Computed mean nearest-neighbour distance, minimum direct gap and lattice parameter b of crystals of space group P2_1/c

For 8 crystals of space group P2_1/c, we calculated the mean nearest-neighbour distance, minimum direct gap and lattice parameter b with WC in SIESTA, and the results are collected below.

```
crystal,mean nearest-neighbour distance (Å),minimum direct gap (eV),b (Å)
Na2ZnS2,2.50,2.4,7.0712
HfSe2,2.66,0.9,6.6841
FeAsS,2.24,0.9,5.6260
Sr2ZnWO6,2.06,3.2,5.6026
NaCO2,1.54,3.4,5.2675
ZrO2,2.09,3.5,5.2286
HfO2,2.07,4.0,5.1716
HfTiO4,1.97,2.1,4.7220
```

Of all the entries, HfSe2 comes out with the largest mean nearest-neighbour distance (2.66 Å) and NaCO2 with the smallest mean nearest-neighbour distance (1.54 Å). A larger mean nearest-neighbour distance tends to go with a larger lattice parameter b, although not in every case. One exception is ZrO2 against Sr2ZnWO6: ZrO2 has the larger mean nearest-neighbour distance (2.09 Å against 2.06 Å), yet its lattice parameter b is smaller, at 5.2286 Å compared with 5.6026 Å. Likewise, HfO2 and NaCO2 do not follow the trend. The mean nearest-neighbour distance of HfO2 is larger, at 2.07 Å against 1.54 Å for NaCO2, yet the lattice parameter b of HfO2, 5.1716 Å, is smaller than that of NaCO2, 5.2675 Å.